## Defect formation energy, maximum shift of a host atom and outward shift of the neighbours computed for point defects in crystals that contain rubidium

For 9 point defects in crystals that contain rubidium I have put together the defect formation energy, maximum shift of a host atom and outward shift of the neighbours below. None of these numbers are measured. They come from PBE calculations run in Quantum ESPRESSO.

<table>
<tr><th>crystal</th><th>crystal structure</th><th>defect</th><th>defect formation energy (eV)</th><th>max. shift of a host atom (Å)</th><th>mean outward shift of neighbours (Å)</th></tr>
<tr><td>RbAu3O2</td><td>P-3m1</td><td>Au vacancy, cell of 35 atoms</td><td>0.284</td><td>0.694</td><td>0.152</td></tr>
<tr><td>RbBiF6</td><td>R-3</td><td>F vacancy, +2% biaxial strain in the (0001) plane, cell of 23 atoms</td><td>2.085</td><td>0.629</td><td>0.315</td></tr>
<tr><td>RbNiCl3</td><td>P6_3/mmc</td><td>Ni vacancy, cell of 29 atoms</td><td>1.789</td><td>0.323</td><td>0.236</td></tr>
<tr><td>Rb2Sn2O3</td><td>R-3m</td><td>Rb vacancy (site 2 of 2), cell of 27 atoms</td><td>2.323</td><td>0.190</td><td>0.183</td></tr>
<tr><td>Rb2Hf2O5</td><td>P4/mmm</td><td>O vacancy (4-fold site), cell of 35 atoms</td><td>6.138</td><td>0.176</td><td>0.096</td></tr>
<tr><td>RbAlSiO4</td><td>P6_3</td><td>Rb vacancy, cell of 41 atoms</td><td>4.588</td><td>0.146</td><td>0.051</td></tr>
<tr><td>RbF</td><td>rock salt</td><td>F vacancy, cell of 31 atoms</td><td>0.725</td><td>0.094</td><td>0.094</td></tr>
<tr><td>CsRbClF</td><td>P4mm</td><td>Cl vacancy, cell of 31 atoms</td><td>4.355</td><td>0.074</td><td>-0.013</td></tr>
<tr><td>RbKIBr</td><td>P4/mmm</td><td>Rb-on-K antisite, cell of 32 atoms</td><td>-0.017</td><td>0.066</td><td>0.064</td></tr>
</table>

On the whole, the outward shift of the neighbours goes up with the maximum shift of a host atom: where the maximum shift of a host atom is larger, the outward shift of the neighbours is mostly larger too. An example that does not fit is the Au vacancy in RbAu3O2, whose maximum shift of a host atom of 0.694 Å is larger than the 0.323 Å of the Ni vacancy in RbNiCl3, while its outward shift of the neighbours, at 0.152 Å, is smaller than the 0.236 Å of the Ni vacancy in RbNiCl3. The Au vacancy in RbAu3O2 has the largest maximum shift of a host atom in the table, at 0.694 Å. The smallest maximum shift of a host atom belongs to the Rb-on-K antisite in RbKIBr, at 0.066 Å. These are neutral defects, with energies given for exchange of atoms with the pure elements.